Each row is one of 14 crystals that contain scandium, with its calculated formation energy, shear modulus and bulk modulus. The method was PET-OMAD-S, and the program was UPET.

| crystal | structure | formation energy (eV/atom) | shear modulus (GPa) | bulk modulus (GPa) |
|---|---|---|---|---|
| ScHf2N3 | Immm | -2.0624 | 169 | 234.84 |
| YSc5N6 | C2/m | -2.0344 | 151 | 192.52 |
| YScN2 | C2/m | -1.9333 | 132 | 170.62 |
| YSc2AlN4 | Cmme | -1.6630 | 143 | 193.28 |
| ScAs | rock salt | -1.4186 | 51 | 89.02 |
| Y2ScInN4 | Cm | -1.3881 | 98 | 165.34 |
| Sc3Ga2N5 | C2/m | -1.2933 | 131 | 210.04 |
| Sc4AlGa2InN8 | P2/m | -1.1440 | 130 | 180.32 |
| YSc2In3N6 | P3m1 | -0.9047 | 100 | 177.69 |
| YScIn2N4 | R-3m | -0.8920 | 89 | 175.87 |
| Sc3GaC | Pm-3m | -0.7155 | 80 | 97.38 |
| La2ScGa9 | P-3m1 | -0.4841 | 43 | 68.42 |
| CsLuScAsC | P4mm | -0.3819 | 10 | 31.58 |
| YScCu2 | Heusler | -0.2279 | 29 | 80.55 |

The shear modulus ranges from 10 GPa for CsLuScAsC to 169 GPa for ScHf2N3. Sort the rows by shear modulus, and the bulk modulus mostly rises along with it.

Exceptions exist. Take YSc5N6: its shear modulus, 151 GPa, is higher than that of Sc3Ga2N5, 131 GPa. Yet its bulk modulus, 192.52 GPa, is lower than that of Sc3Ga2N5, 210.04 GPa. Split the table. The 9 crystals that contain nitrogen average 127 GPa in shear modulus, the remaining ones 43 GPa.